We calculated the formation energy and Fermi velocity of 7 crystals of space group Pmm2 with rev-vdW-DF2 in VASP 6.6.1, and the results are listed below.

```
crystal   formation energy (eV/atom)  mean Fermi velocity (×10⁵ m/s)
SiPbC2                        0.8390                             7.9
TiSiSnC                       0.4094                             2.4
HfSiC2                        0.3872                             5.8
FeCoPBr                      -0.1089                             2.2
MnFeAsCl                     -0.1113                             2.7
FeCoTeSe                     -0.1797                             3.2
TiSiS2                       -0.7573                             4.0
```

In this table, the Fermi velocity and the formation energy show no clear relation to each other. Taking the 3 crystals that contain carbon on their own, their formation energy averages 0.5452 eV/atom. For the remaining crystals the mean is -0.2893 eV/atom.

These results do not show whether each crystal can be made. Some of them exist only on paper so far.